# Poisson's ratio and volume per atom for a set of crystals of space group Pmc2_1

The table lists the Poisson's ratio and volume per atom of 11 crystals of space group Pmc2_1. All values were calculated with MACE-MPA-0 in MACE 0.3.16.

\begin{tabular}{lrr}
\hline
crystal & Poisson's ratio & volume per atom (Å³) \\
\hline
AlBPN & 0.3247 & 12.0 \\
SrSc2ZrO6 & 0.3057 & 12.6 \\
CoPdSi2 & 0.3068 & 13.1 \\
NiIrSi2 & 0.3140 & 13.3 \\
NiIrSiGe & 0.3215 & 14.1 \\
NiRuGe2 & 0.2794 & 14.4 \\
PdPt3Si4 & 0.3362 & 15.1 \\
ZrIr2MoSi2 & 0.3072 & 15.1 \\
ScNbP2 & 0.3225 & 15.8 \\
ScTaGa2Pt2 & 0.3468 & 16.6 \\
HfWO5 & 0.2498 & 18.0 \\
\hline
\end{tabular}

We find no clear link between volume per atom and Poisson's ratio in these crystals.